We calculated the band gaps of 8 crystals that contain thallium with HSE06 in the unnamed code. The results are collected in the table below. Only the mean atomic mass does not come from the calculations. It is computed from the formula.

| crystal | structure | band gap (eV) | mean atomic mass (u) |
|---|---|---|---|
| LiTlSe2 | P-4m2 | 1.17 | 92.32 |
| NaTlS2 | P-4m2 | 1.70 | 72.87 |
| Tl3AsS4 | Pnma | 2.26 | 102.04 |
| TlBr | Cmcm | 3.16 | 142.14 |
| TlCl | Fm-3m | 3.31 | 119.91 |
| TlMnCl3 | cubic perovskite | 3.62 | 73.13 |
| TlF | Pbcm | 4.17 | 111.69 |
| TlCdF3 | cubic perovskite | 5.43 | 74.76 |

Among these crystals, the band gap ranges from 1.17 eV for LiTlSe2 to 5.43 eV for TlCdF3. The band gap does not follow the mean atomic mass in any clear way for these crystals. For NaTlS2 and TlMnCl3, the mean atomic mass is 72.87 u and 73.13 u, respectively, which is nearly the same. The band gap is 1.70 eV and 3.62 eV, which is clearly different.